None of the values below were measured. The minimum direct gap, effective electron mass and effective hole mass of these 14 crystals that contain aluminium were calculated with GLLB-SC in GPAW 26.7.0. Structural relaxation was done beforehand, with r2SCAN.

| crystal | minimum direct gap (eV) | electron mass (mₑ) | hole mass (mₑ) |
|---|---|---|---|
| AlB2N3 (Cmc2_1) | 7.21 | 0.883 | 0.9 |
| AlPO4 (I-4) | 10.38 | 0.605 | 3.6 |
| Sc2Al3BN6 (Cm) | 5.08 | 0.602 | 1.8 |
| YAl3O6 (R3) | 8.60 | 0.464 | 1.3 |
| Sc3AlN4 (P-43m) | 4.65 | 0.439 | 3.4 |
| Sc3AlN4 (C2/m) | 1.76 | 0.385 | 0.5 |
| Al2BN3 (P6_3mc) | 6.70 | 0.368 | 0.8 |
| AlP (wurtzite) | 3.93 | 0.333 | 0.5 |
| AlP (zinc blende) | 4.74 | 0.332 | 0.4 |
| AlGa3O6 (R3) | 5.91 | 0.324 | 1.7 |
| Al3InAs2P2 (Pmm2) | 2.34 | 0.314 | 0.3 |
| AlGa3P4 (P3m1) | 2.49 | 0.307 | 0.3 |
| Al2InN3 (Cmc2_1) | 3.82 | 0.286 | 0.6 |
| ScAlGaInAs4 (Pm) | 1.21 | 0.103 | 0.2 |

By and large, the larger the minimum direct gap, the larger the effective hole mass. AlB2N3 and Sc3AlN4 (P-43m) go against this tendency. AlB2N3 has the larger minimum direct gap (7.21 eV against 4.65 eV), yet its effective hole mass is smaller than that of Sc3AlN4 (P-43m): 0.9 mₑ compared with 3.4 mₑ. Likewise, the minimum direct gap of AlP (zinc blende) is larger than that of Al2InN3, 4.74 eV compared with 3.82 eV, and still its effective hole mass is smaller: 0.4 mₑ for AlP (zinc blende), 0.6 mₑ for Al2InN3. Looking at effective hole mass alone, AlPO4 leads with 3.6 mₑ, and ScAlGaInAs4 trails with 0.2 mₑ.